Tabulated densities of states near the Fermi level for crystals that contain nickel

Calculated values of the densities of states near the Fermi level are given below for 13 crystals that contain nickel. They were obtained with LDA, using FLEUR. Prior to these calculations, the structures had been relaxed with PBE. The column of mean atomic masses is derived from the formulae and does not depend on the calculations.

```json
[
  {"crystal": "In2NiPd", "structure": "P2_1/m", "mean atomic mass (u)": 98.7, "DOS within 0.2 eV of the Fermi level (states/eV per atom)": 0.47},
  {"crystal": "CoNiSi2", "structure": "P2_1", "mean atomic mass (u)": 43.4, "DOS within 0.2 eV of the Fermi level (states/eV per atom)": 0.42},
  {"crystal": "CoNiMo4", "structure": "R-3m", "mean atomic mass (u)": 83.6, "DOS within 0.2 eV of the Fermi level (states/eV per atom)": 1.29},
  {"crystal": "TiNiSi4", "structure": "Amm2", "mean atomic mass (u)": 36.5, "DOS within 0.2 eV of the Fermi level (states/eV per atom)": 0.56},
  {"crystal": "Al2Ni3Cu3", "structure": "R-3m", "mean atomic mass (u)": 52.6, "DOS within 0.2 eV of the Fermi level (states/eV per atom)": 0.51},
  {"crystal": "NiPdP", "structure": "P-62m", "mean atomic mass (u)": 65.4, "DOS within 0.2 eV of the Fermi level (states/eV per atom)": 0.67},
  {"crystal": "Ni2Cu3AgSn2", "structure": "Amm2", "mean atomic mass (u)": 81.7, "DOS within 0.2 eV of the Fermi level (states/eV per atom)": 0.46},
  {"crystal": "NiBiO3", "structure": "P4mm", "mean atomic mass (u)": 63.1, "DOS within 0.2 eV of the Fermi level (states/eV per atom)": 0.36},
  {"crystal": "NiPdSi2", "structure": "Pmn2_1", "mean atomic mass (u)": 55.3, "DOS within 0.2 eV of the Fermi level (states/eV per atom)": 0.27},
  {"crystal": "NiPdSn2", "structure": "P2_1/m", "mean atomic mass (u)": 100.6, "DOS within 0.2 eV of the Fermi level (states/eV per atom)": 0.36},
  {"crystal": "Ni3SnPbS2", "structure": "R-3m", "mean atomic mass (u)": 80.9, "DOS within 0.2 eV of the Fermi level (states/eV per atom)": 0.52},
  {"crystal": "Al4Ni3Pt", "structure": "R3", "mean atomic mass (u)": 59.9, "DOS within 0.2 eV of the Fermi level (states/eV per atom)": 0.27},
  {"crystal": "GaNi3Hg2", "structure": "P4/mmm", "mean atomic mass (u)": 107.8, "DOS within 0.2 eV of the Fermi level (states/eV per atom)": 0.57}
]
```

The mean atomic mass and the density of states near the Fermi level do not appear to be related in any clear way for the crystals listed here.